# Computed minimum direct gap and electron affinity for a set of sheets that contain chlorine

For 6 sheets that contain chlorine, the table reports minimum direct gap and electron affinity as obtained from calculations with r2SCAN+rVV10. These calculations were carried out in VASP 6.6.1. The crystal structures were relaxed beforehand with PBE+D3(BJ).

```
crystal                                form  minimum direct gap (eV)  electron affinity (eV)
MgCl2                              2 layers                    6.796                   1.824
AlCl3                              3 layers                    5.986                   2.239
CdCl2      turned 180°, Cl over a deeper Cl                    4.379                   3.992
MgCdCl4                        single layer                    4.928                   3.396
ZnCl2                          single layer                    5.290                   2.902
ZrHfN2Cl2                      single layer                    2.622                   4.561
```

Across the table, the electron affinity is largest for ZrHfN2Cl2 and smallest for MgCl2. The two values are 4.561 eV and 1.824 eV. The ranking by minimum direct gap is the exact inverse of the ranking by electron affinity for every crystal in the table.